Films that contain oxygen: calculated band gap and electron affinity

This table gives the band gap and electron affinity of 10 films that contain oxygen. Every value was computed with HSE06 using the unnamed code. Before the calculations, each structure was relaxed with LDA.

| crystal | crystal structure | film | band gap (eV) | electron affinity (eV) |
|---|---|---|---|---|
| Ga2O3(001) | C2/m | 22.3 Å | 3.021 | 4.848 |
| LuTaO4(010) | Pc | 10.1 Å | 5.426 | 3.003 |
| TiO2(110) | rutile | 6.4 Å | 4.121 | 4.491 |
| La2YScO6(010) | Cm | 3.7 Å | 4.245 | 1.095 |
| CaMoO4(001) | I4_1/a | 8.3 Å | 4.872 | 3.600 |
| ScInO3(10-11) | R-3 | 13.2 Å | 3.969 | 3.052 |
| ZrTi3O8(100) | Cmmm | 9.7 Å | 3.082 | 5.302 |
| CdO(10-10) | wurtzite | 15.5 Å | 1.166 | 5.096 |
| Sr2HfSnO6(100) | I4/m | 11.3 Å | 4.437 | 2.617 |
| LaYO3(001) | C2/m | 17.2 Å | 4.737 | 1.109 |

Among all entries, LuTaO4(010) shows the largest band gap (5.426 eV) and CdO(10-10) the smallest (1.166 eV). In general, a larger electron affinity goes with a smaller band gap in this table. Consider LuTaO4(010) and La2YScO6(010). Although the electron affinity of LuTaO4(010) is larger (3.003 eV against 1.095 eV), its band gap is larger: 5.426 eV against 4.245 eV. Also against the trend: CaMoO4(001) has a larger electron affinity than Sr2HfSnO6(100) (3.600 eV vs. 2.617 eV) but a larger band gap (4.872 eV vs. 4.437 eV).